Band gaps of crystals that contain sulfur, as calculated

What you see in the table are the band gaps of 10 crystals that contain sulfur, calculated with r2SCAN using VASP. The crystal structures were relaxed beforehand with PBE, and these calculations start from those structures. The column with the mean atomic mass needs no calculation at all. You can read it off the formula.

```
crystal     structure  band gap (eV)  mean atomic mass (u)
CaS         rock salt          2.818                 36.07
ZrTiS3O          Amm2          0.000                 41.88
Al2In2S3O3         R3          0.000                 42.78
Mo4SeS7           R3m          0.000                 57.27
Zn3Se2S          Imm2          1.906                 64.36
Be3Cd3Se5S       P3m1          1.410                 65.93
Ag2SiPbS4        C2/m          0.472                 72.41
Ag6TeSI2           C2          0.806                106.07
Ta9Co2S6        P-62m          0.000                114.05
SnPb3SeS3       Pm-3m          0.000                114.43
```

In this table there is no clear connection between the band gap and the mean atomic mass.